# Basal-plane thermal expansion coefficient at 300 K, volume per atom, Poisson's ratio and heat capacity at 300 K of crystals that contain aluminium

For 6 crystals that contain aluminium, the table gives the basal-plane thermal expansion coefficient at 300 K, volume per atom, Poisson's ratio and heat capacity at 300 K as calculated in VASP at the PBEsol level.

```
crystal    structure  basal-plane thermal expansion coefficient at 300 K (×10⁻⁶/K)  volume per atom (Å³)  Poisson's ratio  isobaric heat capacity at 300 K (J/(K·mol of atoms))
AlGa2SbP2       P3m1                                                          4.30                22.887            0.268                                                 22.34
SrAlSiH         P3m1                                                          7.09                18.423            0.187                                                 18.49
TaAl3         P4/mmm                                                         11.82                16.431            0.329                                                 23.48
TiAlCu          P3m1                                                         22.27                14.430            0.322                                                 23.68
Al2PN           R-3m                                                         19.31                11.812            0.352                                                 21.66
GaAlN2          R-3m                                                          8.82                 8.851            0.211                                                 18.43
```

The basal-plane thermal expansion coefficient at 300 K and the Poisson's ratio tend to rise together: a larger basal-plane thermal expansion coefficient at 300 K usually comes with a higher Poisson's ratio. The tendency does not hold for SrAlSiH and AlGa2SbP2. Although SrAlSiH has a larger basal-plane thermal expansion coefficient at 300 K (7.09 ×10⁻⁶/K against 4.30 ×10⁻⁶/K), its Poisson's ratio of 0.187 is lower than the 0.268 of AlGa2SbP2. Al2PN has the highest Poisson's ratio in the table, 0.352, and SrAlSiH has the lowest Poisson's ratio, 0.187.